Listed here are 9 crystals that contain tantalum with their formation energy, volume per atom and net spin moment per atom. These are calculated values, obtained with PBE in VASP, not measurements. The mean atomic mass is not a result of the calculations. It follows directly from the chemical formula.

| crystal | formation energy (eV/atom) | mean atomic mass (u) | volume per atom (Å³) | net moment per atom (μB) |
|---|---|---|---|---|
| Ta11Nb2Cr6Fe7 (R-3m) | -0.11 | 110.74 | 14.8 | 0.3 |
| TaCrP (Pnma) | -0.68 | 87.97 | 13.5 | 0.5 |
| TaNiGe (Pnma) | -0.42 | 104.09 | 14.3 | 0.0 |
| ZrTa2CoRu (P4/mmm) | -0.23 | 122.63 | 16.6 | 0.0 |
| Ta2CoB2 (P4/mbm) | -0.65 | 88.49 | 11.2 | 0.0 |
| Ta10Ga7Ni (P-31m) | -0.24 | 130.90 | 16.4 | 0.0 |
| Ta6Co6Ni (R-3m) | -0.25 | 115.23 | 13.7 | 0.0 |
| Ba2TaRuO6 (Fm-3m) | -2.49 | 65.27 | 13.6 | 0.1 |
| TaAl4Co2Mo (Pmm2) | -0.14 | 62.84 | 14.4 | 0.2 |

The highest formation energy in the table belongs to Ta11Nb2Cr6Fe7 (-0.11 eV/atom). The lowest formation energy belongs to Ba2TaRuO6 (-2.49 eV/atom). Broadly, the volume per atom follows the formation energy: a higher formation energy mostly goes with a larger volume per atom. Ta11Nb2Cr6Fe7 and ZrTa2CoRu show an exception. The formation energy is higher for Ta11Nb2Cr6Fe7 (-0.11 eV/atom, against -0.23 eV/atom for ZrTa2CoRu), yet the volume per atom of Ta11Nb2Cr6Fe7 is smaller: 14.8 Å³ against 16.6 Å³.